Point defects in crystals that contain oxygen compared by gap between filled and empty levels and defect formation energy

The table below lists 10 point defects in crystals that contain oxygen with their gap between filled and empty levels and defect formation energy, all of them calculated with PBEsol in Quantum ESPRESSO 7.5.

```json
[
  {"crystal": "Zr3HfO8", "crystal structure": "Pmm2", "defect": "Zr vacancy (site 1 of 2), cell of 23 atoms", "gap between filled and empty levels (eV)": 0.000, "defect formation energy (eV)": 17.0},
  {"crystal": "YAl3O6", "crystal structure": "R3", "defect": "Y vacancy, cell of 39 atoms", "gap between filled and empty levels (eV)": 0.000, "defect formation energy (eV)": 12.6},
  {"crystal": "Sc2O3", "crystal structure": "R-3c", "defect": "O vacancy, cell of 39 atoms", "gap between filled and empty levels (eV)": 1.007, "defect formation energy (eV)": 6.7},
  {"crystal": "Hf3TiO8", "crystal structure": "P-43m", "defect": "O vacancy (3-fold site), cell of 23 atoms", "gap between filled and empty levels (eV)": 0.256, "defect formation energy (eV)": 6.1},
  {"crystal": "Y2HfSiO7", "crystal structure": "Cm", "defect": "Hf interstitial, cell of 34 atoms", "gap between filled and empty levels (eV)": 0.712, "defect formation energy (eV)": 4.3},
  {"crystal": "Al2Ga2GeO8", "crystal structure": "C2/m", "defect": "Ga-on-Al antisite, cell of 26 atoms", "gap between filled and empty levels (eV)": 2.951, "defect formation energy (eV)": 3.0},
  {"crystal": "WO3", "crystal structure": "ReO3 type", "defect": "H interstitial, cell of 33 atoms", "gap between filled and empty levels (eV)": 0.018, "defect formation energy (eV)": 2.4},
  {"crystal": "P2O5", "crystal structure": "Fdd2", "defect": "O vacancy (site 3 of 3), cell of 41 atoms", "gap between filled and empty levels (eV)": 4.151, "defect formation energy (eV)": 1.5},
  {"crystal": "SnSO", "crystal structure": "P2_13", "defect": "S vacancy, cell of 23 atoms", "gap between filled and empty levels (eV)": 0.190, "defect formation energy (eV)": 1.2},
  {"crystal": "TaInO4", "crystal structure": "P2/c", "defect": "Ta-on-In antisite, cell of 24 atoms", "gap between filled and empty levels (eV)": 0.000, "defect formation energy (eV)": -0.5}
]
```

Knowing the defect formation energy of a crystal here doesn't tell you much about its gap between filled and empty levels, since the two aren't related in any obvious way.

We treat the defects as neutral, and the energies refer to exchanging atoms with the pure elements.